### Bromine-doped crystals: substitution energy and maximum gap near the Fermi level

So what's in the table: 7 bromine-doped crystals, with substitution energy and maximum gap near the Fermi level for each, worked out using PBE in CP2K.

```
crystal   crystal structure                                                              defect  substitution energy (eV)  max. gap near the Fermi level (eV)
Sb2TeSe2                  –                                   Br-doped, sheet, cell of 35 atoms                      -0.5                                 0.7
NaS                P6_3/mmc                                          Br-doped, cell of 32 atoms                      -0.4                                 1.2
BiSb3Te6                  –                                   Br-doped, sheet, cell of 20 atoms                      -0.1                                 0.6
Zn4TeS3               P-43m                                          Br-doped, cell of 32 atoms                       0.4                                 1.1
SrCl2                  Pnnm                                          Br-doped, cell of 24 atoms                       0.4                                 4.9
KNbSe2             P6_3/mmc  Br-doped, −2% biaxial strain in the (0001) plane, cell of 32 atoms                       1.4                                 0.5
LiGaS2                I-42d                                          Br-doped, cell of 32 atoms                       1.4                                 2.3
```

If you split off the 3 crystals that contain tellurium, their average substitution energy is -0.1 eV, compared with 0.7 eV for the others. As far as this table goes, maximum gap near the Fermi level and substitution energy look unrelated.

The defects here are neutral, and their energies are for atoms exchanged with the pure elements.